**Maximum atomic spin moments of crystals of space group P-1**

Here we look at 10 crystals of space group P-1. Their maximum atomic spin moments were calculated with r2SCAN in VASP and are given in the table. The crystal structures had been relaxed with PBE+U before these calculations. We list the mean atomic mass for reference. It is worked out from the formula, not from the calculations.

| crystal | mean atomic mass (u) | max. spin moment of an atom (μB) |
|---|---|---|
| SrFe2P4O14 | 26.1 | 4.2 |
| Na2Li3Fe5O10 | 25.3 | 4.1 |
| YFeCoO4 | 38.2 | 4.0 |
| MnFe2NiO6 | 32.1 | 4.0 |
| Na2Mn3PdO6 | 34.4 | 3.5 |
| Li2VMnF10 | 22.1 | 2.9 |
| Li2Cr3CoO8 | 25.5 | 2.7 |
| BaV2P4O14 | 28.0 | 1.9 |
| VNiMoO7 | 31.8 | 1.8 |
| Li6V7O14 | 23.0 | 1.8 |

Averaged over the 4 crystals that contain vanadium, the maximum atomic spin moment is 2.1 μB. For the rest it is 3.8 μB. We see no clear link between the maximum atomic spin moment and the mean atomic mass among these crystals.